Calculated formation energy and mean nearest-neighbour distance of crystals that contain palladium

We ran LDA calculations in SIESTA 5.4.2 for 9 crystals that contain palladium. The table shows the resulting formation energy and mean nearest-neighbour distance. Unlike the other columns, the mean atomic mass follows directly from the formula.

\begin{tabular}{lrrr}
\hline
crystal & formation energy (eV/atom) & mean atomic mass (u) & mean nearest-neighbour distance (Å) \\
\hline
Sr2HgPdO4 (P4/mmm) & -1.85 & 68.28 & 2.12 \\
Pd2PbO3 (Cmmm) & -0.71 & 78.01 & 2.11 \\
PdPtSi2 (P2\_1/m) & -0.69 & 89.42 & 2.42 \\
PdSi (Pnma) & -0.60 & 67.25 & 2.42 \\
VPdPt (Pmmm) & -0.47 & 117.48 & 2.64 \\
NiPdPt2Ge4 (Pm) & -0.41 & 105.72 & 2.43 \\
Pd2NCl (P-4m2) & -0.17 & 65.57 & 2.10 \\
Ag3Pd (Cu3Au type) & -0.05 & 107.51 & 2.80 \\
Pd3Ir (Cu3Au type) & 0.13 & 127.87 & 2.70 \\
\hline
\end{tabular}

In most cases, the crystal with the higher mean atomic mass also has the larger mean nearest-neighbour distance. Pd2PbO3 and PdSi break the trend. With 78.01 u, the mean atomic mass of Pd2PbO3 is higher than the 67.25 u of PdSi. The mean nearest-neighbour distance of Pd2PbO3 is smaller, though: 2.11 Å against 2.42 Å. The mean nearest-neighbour distance is largest for Ag3Pd, with 2.80 Å, and smallest for Pd2NCl, with 2.10 Å.